Calculated band gaps of crystals of space group C2 that contain selenium

For this exercise, 6 crystals of space group C2 that contain selenium were calculated with PBE in the unnamed plane-wave code, and the table gives their band gaps. The mean atomic mass is taken from the formula, not computed in the calculations.

```json
[
  {"crystal": "SeS", "mean atomic mass (u)": 55.5, "band gap (eV)": 1.4},
  {"crystal": "Se", "mean atomic mass (u)": 79.0, "band gap (eV)": 1.0},
  {"crystal": "ZnSe4", "mean atomic mass (u)": 76.3, "band gap (eV)": 0.8},
  {"crystal": "Cd2HgSe3", "mean atomic mass (u)": 110.4, "band gap (eV)": 0.7},
  {"crystal": "CdSe", "mean atomic mass (u)": 95.7, "band gap (eV)": 0.3},
  {"crystal": "PbSe", "mean atomic mass (u)": 143.1, "band gap (eV)": 0.0}
]
```

On the whole, the band gap decreases as the mean atomic mass increases. Not every pair follows this. Although Se has a higher mean atomic mass than ZnSe4 (79.0 u against 76.3 u), its band gap is larger (1.0 eV against 0.8 eV). The band gap ranges from 0.0 eV for PbSe up to 1.4 eV for SeS.